The table lists the formation energies of 9 crystals of space group P3m1, calculated with PBEsol in Quantum ESPRESSO. No calculation enters the mean atomic mass, which follows from the formula.

| crystal | formation energy (eV/atom) | mean atomic mass (u) |
|---|---|---|
| Al2CS | -0.4516 | 24.5 |
| Ti2Co2NiSi4 | -0.4464 | 42.7 |
| ZrNb2CN2 | -1.2138 | 52.8 |
| FeNiPBr | -0.1991 | 56.4 |
| Mg3Zn2CdSe6 | -0.8995 | 65.8 |
| SiGe11 | 0.0046 | 68.9 |
| SiGe3Sn2 | 0.0758 | 80.6 |
| Si2Sn5C | 0.6192 | 82.7 |
| In3Ag5Au4 | -0.1184 | 139.3 |

- Si2Sn5C has the highest formation energy in the table (0.6192 eV/atom), and ZrNb2CN2 has the lowest (-1.2138 eV/atom).
- Where the mean atomic mass is higher, the formation energy is mostly higher as well.
- ZrNb2CN2 runs against this: its mean atomic mass is higher than that of Al2CS (52.8 u against 24.5 u), but its formation energy is lower (-1.2138 eV/atom against -0.4516 eV/atom).
- The formation energy averages 0.0633 eV/atom over the 4 crystals that contain silicon and -0.5765 eV/atom over all others.